The mean nearest-neighbour distance, lattice parameter c and lattice parameter b of crystals of space group Pc that contain sulfur from calculations

For 7 crystals of space group Pc that contain sulfur, we compute the mean nearest-neighbour distance, lattice parameter c and lattice parameter b with PET-OMAD-S, using UPET 0.3.1, and collect the results in the table below.

```
crystal       mean nearest-neighbour distance (Å)  c (Å)   b (Å)
Cd2Pb2TeSe2S                                2.796   7.24  8.3835
MgCdSeS                                     2.494   7.19  8.3063
Zn2Cd4Se3S3                                 2.456   7.08  8.1939
HfTiS4                                      2.438   6.24  6.0817
GeSeS                                       2.281   6.15  8.0121
Fe2GeSeS2                                   2.216   5.72  5.6134
Cu3PS4                                      2.152   6.74  6.9507
```

Cd2Pb2TeSe2S has the largest mean nearest-neighbour distance in the table (2.796 Å), and Cu3PS4 has the smallest mean nearest-neighbour distance (2.152 Å). Crystals with a larger mean nearest-neighbour distance tend to have a larger lattice parameter b as well.

The trend breaks for HfTiS4 and GeSeS. Although the mean nearest-neighbour distance of HfTiS4 is larger (2.438 Å, compared with 2.281 Å for GeSeS), the lattice parameter b of HfTiS4 is smaller (6.0817 Å, compared with 8.0121 Å). Zn2Cd4Se3S3 and HfTiS4 have nearly the same mean nearest-neighbour distance (2.456 Å and 2.438 Å), but their lattice parameters b differ clearly (8.1939 Å and 6.0817 Å).